The following table covers 7 crystals of space group R-3c. The band gaps given there were calculated in VASP with r2SCAN. For the structures themselves, I relied on an earlier relaxation with LDA. The column for mean atomic mass requires no calculation, since it follows from the formula.

```
crystal   band gap (eV)  mean atomic mass (u)
Al2O3             7.330                 20.39
Ga2O3             3.738                 37.49
Sr3Mo2O9          3.082                 42.77
LiTaO3            3.902                 47.18
Sr3Te2O9          3.040                 47.29
Sr3W2O9           3.730                 55.32
In2O3             1.968                 55.53
```

The largest band gap belongs to Al2O3 (7.330 eV), and the smallest band gap to In2O3 (1.968 eV). There is a general tendency for the band gap to be smaller where the mean atomic mass is higher.

For LiTaO3 and Ga2O3 the tendency is reversed. The mean atomic mass is 47.18 u for LiTaO3 and 37.49 u for Ga2O3, while the band gap is 3.902 eV and 3.738 eV, so that the band gap of LiTaO3 is larger despite its higher mean atomic mass. In the series Al2O3 7.330 eV, Ga2O3 3.738 eV, In2O3 1.968 eV, where only one element changes down a group of the periodic table, the band gap falls at each step.